### A table of estimated Vickers hardness and mean nearest-neighbour distance for crystals that contain phosphorus

Using SIESTA 5.4.2 with WC, I calculated the estimated Vickers hardness and mean nearest-neighbour distance of 6 crystals that contain phosphorus, and these are the values.

```
crystal       structure  estimated Vickers hardness (GPa)  mean nearest-neighbour distance (Å)
In3SbP2           I-4m2                               3.9                               2.6239
In6SbAs2P3         P31m                               4.0                               2.6017
In2AsP             P3m1                               4.3                               2.5838
InP         zinc blende                               4.8                               2.5619
Ga4Sb3P           P-43m                               5.0                               2.5223
Ga4As3P           P-43m                               6.6                               2.4241
```

Of all entries, In3SbP2 shows the largest mean nearest-neighbour distance, at 2.6239 Å, while the smallest mean nearest-neighbour distance belongs to Ga4As3P, at 2.4241 Å. The crystal first in the order by mean nearest-neighbour distance is last in the order by estimated Vickers hardness, and so on through the whole table.